Calculated Young's modulus, mean nearest-neighbour distance and bulk modulus of crystals of space group Cm

The table below lists the Young's modulus, mean nearest-neighbour distance and bulk modulus of 9 crystals of space group Cm, as calculated with MACE-MPA-0 in MACE 0.3.16.

```
crystal	Young's modulus (GPa)	mean nearest-neighbour distance (Å)	bulk modulus (GPa)
Ta3Nb2VAsP5	299.1	2.4727	200.65
HfGe2SnO8	158.3	1.9404	152.73
LuGa3O6	148.1	1.9064	133.54
MgZnGe2O6	143.5	1.8232	112.19
Hf2Ta3C5	139.3	2.2533	237.75
Al4CoPd4	132.1	2.5273	134.75
Al2Ga4Sb2AsP3	90.9	2.4463	69.91
Mg3Zn2HgO6	90.5	2.0109	104.79
AlGa4In3Sb8	58.1	2.7146	45.49
```

- The highest Young's modulus in the table was that of Ta3Nb2VAsP5 (299.1 GPa), and the lowest was that of AlGa4In3Sb8 (58.1 GPa).
- A higher bulk modulus was usually found in the crystals whose Young's modulus was higher.
- One exception was HfGe2SnO8, whose Young's modulus of 158.3 GPa was higher than the 139.3 GPa of Hf2Ta3C5, while its bulk modulus, 152.73 GPa, was lower than that of Hf2Ta3C5, 237.75 GPa.
- The 3 crystals that contain aluminium had a mean Young's modulus of 93.7 GPa, compared with 163.1 GPa for the others.